What follows is a table of longitudinal speed of sound, volume per atom and transverse speed of sound for 19 crystals that contain indium, computed with PET-MAD-S 1.6 in UPET 0.3.1.

| crystal | structure | longitudinal speed of sound (km/s) | volume per atom (Å³) | transverse speed of sound (km/s) |
|---|---|---|---|---|
| In2SbP | Cm | 4.03 | 29.95 | 2.17 |
| In3SbAsP | Cm | 4.00 | 29.43 | 2.12 |
| TiInRu2 | P4/mmm | 5.40 | 15.53 | 2.94 |
| AlIn2Sb3 | P-3m1 | 3.66 | 26.53 | 1.94 |
| GaIn2Se3 | Immm | 3.49 | 23.88 | 1.91 |
| Al3GaIn2P6 | P31m | 6.05 | 22.10 | 3.40 |
| Al3InSb2P2 | Fmm2 | 5.05 | 25.91 | 2.80 |
| CaIn2O4 | spinel | 5.85 | 14.24 | 2.74 |
| Ga2In2SbP3 | Fmm2 | 4.74 | 24.86 | 2.67 |
| InAlN2 | R3m | 7.15 | 12.89 | 3.89 |
| AlGaInAs3 | Cm | 4.72 | 24.58 | 2.66 |
| Al5In2Sb4AsP2 | Cm | 4.74 | 27.01 | 2.65 |
| InAlSb2 | P-4m2 | 3.92 | 32.13 | 2.13 |
| Y2AlIn5 | I4/mmm | 3.82 | 23.57 | 2.16 |
| YInN2 | P4/mmm | 6.59 | 13.74 | 3.91 |
| YScIn2N4 | Pmmm | 7.06 | 12.84 | 4.11 |
| TiInN2 | P4/mmm | 7.29 | 11.16 | 4.11 |
| Ga2InSb3 | I-4m2 | 3.78 | 30.90 | 2.14 |
| ScAl3In4N8 | Cm | 6.92 | 13.31 | 3.66 |

The highest longitudinal speed of sound in the table belongs to TiInN2 at 7.29 km/s, and the lowest to GaIn2Se3 at 3.49 km/s. There is a tendency for transverse speed of sound and longitudinal speed of sound to rise together: where the transverse speed of sound is higher, the longitudinal speed of sound is usually higher too. Y2AlIn5 goes against this: its transverse speed of sound is higher than that of In3SbAsP (2.16 km/s against 2.12 km/s), yet its longitudinal speed of sound is lower, 3.82 km/s against 4.00 km/s. For the 5 entries that contain nitrogen, the mean longitudinal speed of sound comes to 7.00 km/s. The remaining crystals average 4.52 km/s.